**Results on work function and density of states near the Fermi level for films with (111) faces**

Below are the work function and density of states near the Fermi level of 10 films with (111) faces. All values come from PBE calculations run in Quantum ESPRESSO. Relaxation of the structures had been done with PBEsol before this step.

```
crystal,crystal structure,film,work function (eV),DOS within 0.2 eV of the Fermi level (states/eV per atom)
Pd2Ru(111),–,"13 Å, Ru at the surface",5.28,1.6
AuPd2(111),–,"13 Å, Au at the surface",5.19,1.3
Au(111),fcc,9.5 Å,5.15,0.3
TiPd3(111),Cu3Au type,8.9 Å,4.97,0.4
TaCo3(111),Cu3Au type,8.3 Å,4.91,1.5
Cu(111),–,"10 Å, Cu at the surface",4.82,0.3
TaRu3(111),Cu3Au type,8.9 Å,4.72,1.0
Ru3Sb(111),Cu3Au type,9.0 Å,4.45,1.6
YSn3(111),Cu3Au type,5.4 Å,3.92,0.6
Ta(111),bcc,7.6 Å,3.78,1.2
```

Of the crystals listed, 3 contain ruthenium. Their mean density of states near the Fermi level is 1.4 states/eV per atom, while the remaining ones average 0.8 states/eV per atom. Here, work function seems unrelated to density of states near the Fermi level.